# Table of lattice parameter a, formation energy and band gap for crystals of space group P4

For 7 crystals of space group P4, the table shows the lattice parameter a, formation energy and band gap. These were obtained from PBEsol calculations in the unnamed code.

| crystal | a (Å) | formation energy (eV/atom) | band gap (eV) |
|---|---|---|---|
| W3MoO12 | 5.22 | -2.14 | 0.733 |
| CrWMoTeO12 | 5.11 | -1.57 | 0.197 |
| WMo2TeO12 | 5.24 | -1.72 | 0.654 |
| W3MoSe12 | 6.16 | -0.08 | 0.387 |
| WMo3O12 | 5.17 | -2.02 | 0.584 |
| CrWMoTeSe12 | 6.15 | -0.02 | 0.000 |
| W3MoS12 | 5.78 | -0.36 | 0.928 |

The formation energy ranges from -2.14 eV/atom for W3MoO12 to -0.02 eV/atom for CrWMoTeSe12. Crystals with a higher formation energy mostly have a larger lattice parameter a as well. There are exceptions. CrWMoTeO12 does not fit the pattern when set beside W3MoO12. Its formation energy is higher (-1.57 eV/atom against -2.14 eV/atom). Its lattice parameter a is smaller (5.11 Å against 5.22 Å). The band gaps here come from PBEsol. Such values are usually smaller than measured ones.